Table of formation energy, minimum optical phonon frequency and electronic permittivity for crystals that contain germanium

This entry gives the calculated formation energy, minimum optical phonon frequency and electronic permittivity for 10 crystals that contain germanium, obtained with PBE in Quantum ESPRESSO 7.5.

| crystal | formation energy (eV/atom) | min. optical phonon at Γ (cm⁻¹) | electronic relative permittivity |
|---|---|---|---|
| SiGe5N8 (I-4) | -0.1369 | 154 | 5.62 |
| SiGeO4 (I-4) | -2.1568 | 143 | 2.49 |
| SiGeO4 (F-43m) | -2.1208 | -131 | 2.19 |
| TiPtGe (half-Heusler) | -0.8666 | 190 | 19.78 |
| GeSiC2 (P6_3mc) | 0.0729 | 126 | 7.55 |
| Si3Ge3N8 (P-6) | -0.5512 | 137 | 4.70 |
| GeO2 (P3_121) | -1.5979 | 110 | 3.12 |
| GeSiC2 (P-4m2) | 0.0606 | 281 | 7.57 |
| Ge3N4 (Fd-3m) | 0.0724 | 144 | 7.08 |
| GeO2 (P4_32_12) | -1.5947 | 65 | 2.90 |

The table places GeSiC2 (P-4m2) at the top in minimum optical phonon frequency with 281 cm⁻¹ and SiGeO4 (F-43m) at the bottom with -131 cm⁻¹. The table shows a tendency for the minimum optical phonon frequency to be higher when the electronic permittivity is higher. Compared with SiGe5N8, GeSiC2 (P6_3mc) has a higher electronic permittivity (7.55 against 5.62) and still a minimum optical phonon frequency that is lower (126 cm⁻¹ against 154 cm⁻¹). Among the crystals that contain oxygen, 4 in number, the minimum optical phonon frequency averages 47 cm⁻¹. Among the rest it averages 172 cm⁻¹. A negative value in the phonon table marks an imaginary frequency, and an imaginary frequency shows that the structure is not stable in this form.